## Density and mean nearest-neighbour distance of crystals of space group I4_1/a

This table holds calculated values of density and mean nearest-neighbour distance for 15 crystals of space group I4_1/a. The calculations used PET-MAD-S 1.6 and were run in UPET 0.3.1. No calculation was needed for the mean atomic mass, which follows from the formula.

| crystal | mean atomic mass (u) | density (g/cm³) | mean nearest-neighbour distance (Å) |
|---|---|---|---|
| Li4HN | 7.1 | 1.233 | 1.9292 |
| CaMoO4 | 33.3 | 4.263 | 1.8892 |
| MgMoO4 | 30.7 | 4.674 | 1.8457 |
| SrMoO4 | 41.3 | 4.693 | 1.9092 |
| BaMoO4 | 49.5 | 4.910 | 1.9354 |
| TiV2H4 | 22.0 | 4.943 | 1.8054 |
| RbReO4 | 55.9 | 5.023 | 1.9245 |
| ZrSiO4 | 30.6 | 5.153 | 1.7331 |
| YAsO4 | 38.0 | 5.401 | 1.8059 |
| VInO4 | 38.3 | 5.792 | 1.8089 |
| LaNbO4 | 49.3 | 5.794 | 1.9712 |
| MoPbO4 | 61.2 | 6.816 | 1.9154 |
| LuVO4 | 48.3 | 7.096 | 1.8192 |
| WPbO4 | 75.8 | 8.412 | 1.9241 |
| AuSn4 | 134.4 | 8.560 | 2.8886 |

AuSn4 reaches the highest density in the table (8.560 g/cm³), while Li4HN has the lowest (1.233 g/cm³). Crystals with a higher density mostly have a higher mean atomic mass as well. ZrSiO4 and SrMoO4 go against this tendency. ZrSiO4 has the higher density (5.153 g/cm³ against 4.693 g/cm³), yet its mean atomic mass, 30.6 u, is lower than that of SrMoO4, 41.3 u. The lower density of SrMoO4 relative to ZrSiO4 comes from the room its atoms take up, 14.600 Å³ per atom versus 9.846 Å³, and this outweighs their higher mass. Going down the group in the series MgMoO4 4.674 g/cm³, CaMoO4 4.263 g/cm³, SrMoO4 4.693 g/cm³, BaMoO4 4.910 g/cm³, the density changes direction along the way.